Band gaps calculated for crystals that contain hafnium

The following table reports calculated band gaps for 10 crystals that contain hafnium, obtained with HSE06 in VASP. Prior to these calculations, the crystal structures were relaxed with r2SCAN. Unlike the other columns, the mean atomic mass does not result from the calculations and is obtained from the formula alone.

| crystal | structure | band gap (eV) | mean atomic mass (u) |
|---|---|---|---|
| BaHfP2O8 | P-3m1 | 6.27 | 42 |
| ZrHf3O8 | I-42m | 6.13 | 63 |
| Zr2HfGeO8 | Cm | 5.26 | 47 |
| NaLaHf2O6 | Fm-3m | 4.63 | 61 |
| HfTi7O16 | P1 | 3.94 | 32 |
| Ba4Zr2HfTiO12 | I4/mmm | 3.90 | 58 |
| HfPbO3 | Amm2 | 3.71 | 87 |
| Ba2SrHfTi2O9 | Cmmm | 3.60 | 52 |
| HfSi2GeO8 | I-4m2 | 3.31 | 36 |
| ZrHfSnS6 | P3m1 | 0.00 | 65 |

We find no evident connection between the mean atomic mass and the band gap for this set of crystals. The largest band gap in the table belongs to BaHfP2O8 (6.27 eV) and the smallest band gap to ZrHfSnS6 (0.00 eV).